**Crystals that contain lanthanum: calculated shear modulus, bulk modulus, density and volume per atom**

In what follows, 10 crystals that contain lanthanum are compared by their shear modulus, bulk modulus, density and volume per atom, all calculated with r2SCAN in the unnamed plane-wave code.

```json
[
  {"crystal": "LaSc2S4I (P4/mmm)", "shear modulus (GPa)": 16, "bulk modulus (GPa)": 54, "density (g/cm³)": 3.26, "volume per atom (Å³)": 30.8},
  {"crystal": "LaAg2 (P6/mmm)", "shear modulus (GPa)": 16, "bulk modulus (GPa)": 58, "density (g/cm³)": 7.94, "volume per atom (Å³)": 24.7},
  {"crystal": "LaCd2Ge2 (P-3m1)", "shear modulus (GPa)": 25, "bulk modulus (GPa)": 63, "density (g/cm³)": 6.75, "volume per atom (Å³)": 25.0},
  {"crystal": "LaGaRu (P4/nmm)", "shear modulus (GPa)": 27, "bulk modulus (GPa)": 63, "density (g/cm³)": 7.47, "volume per atom (Å³)": 23.0},
  {"crystal": "LaBi (rock salt)", "shear modulus (GPa)": 30, "bulk modulus (GPa)": 51, "density (g/cm³)": 7.82, "volume per atom (Å³)": 36.9},
  {"crystal": "LaY2H6F3 (R-3m)", "shear modulus (GPa)": 30, "bulk modulus (GPa)": 67, "density (g/cm³)": 3.48, "volume per atom (Å³)": 15.1},
  {"crystal": "LaNbSiGeO8 (I-4m2)", "shear modulus (GPa)": 73, "bulk modulus (GPa)": 190, "density (g/cm³)": 5.21, "volume per atom (Å³)": 12.2},
  {"crystal": "La2YScO6 (P2_1/c)", "shear modulus (GPa)": 73, "bulk modulus (GPa)": 156, "density (g/cm³)": 5.90, "volume per atom (Å³)": 14.3},
  {"crystal": "LaRu3B2 (P6/mmm)", "shear modulus (GPa)": 102, "bulk modulus (GPa)": 222, "density (g/cm³)": 9.46, "volume per atom (Å³)": 13.6},
  {"crystal": "LaSc3N4 (Cmmm)", "shear modulus (GPa)": 116, "bulk modulus (GPa)": 179, "density (g/cm³)": 5.18, "volume per atom (Å³)": 13.2}
]
```

In general, a larger volume per atom goes with a lower bulk modulus, though not in every case. Against this tendency, LaCd2Ge2 has a larger volume per atom than LaAg2 (25.0 Å³ against 24.7 Å³) but a higher bulk modulus (63 GPa against 58 GPa). With 36.9 Å³, LaBi has the largest volume per atom in the table, and LaNbSiGeO8 has the smallest, at 12.2 Å³.